**Calculated surface energy and mean nearest-neighbour distance of films that contain selenium**

The following entries cover 9 films that contain selenium. Their surface energy and mean nearest-neighbour distance are calculated values, obtained with PBE in Quantum ESPRESSO.

| crystal | crystal structure | film | surface energy (J/m²) | mean nearest-neighbour distance (Å) |
|---|---|---|---|---|
| Zn5Se3S2(100) | I-4m2 | 8.0 Å | 0.3 | 2.3592 |
| ZnHg4Se5(11-20) | R3m | 8.7 Å | 0.1 | 2.5749 |
| SnPb4Se3S2(11-20) | R-3m | 8.6 Å | 0.2 | 2.7811 |
| Ni2SeS(11-20) | P-6m2 | 7.1 Å | 0.2 | 2.2536 |
| Sc2Se3(010) | Pnma | 7.6 Å | 0.3 | 2.6372 |
| NiPdTeSe(11-20) | P3m1 | 5.9 Å | 0.4 | 2.4659 |
| Zn5Te2SeS2(010) | Imm2 | 8.2 Å | 0.3 | 2.4339 |
| SnPb4Te4Se(11-20) | R3m | 6.9 Å | 0.3 | 2.9165 |
| Zn2Cd3Se3S2(010) | Cm | 6.2 Å | 0.3 | 2.4362 |

No consistent connection between the surface energy and the mean nearest-neighbour distance can be seen among these crystals. The mean nearest-neighbour distance ranges from 2.2536 Å for Ni2SeS(11-20) to 2.9165 Å for SnPb4Te4Se(11-20).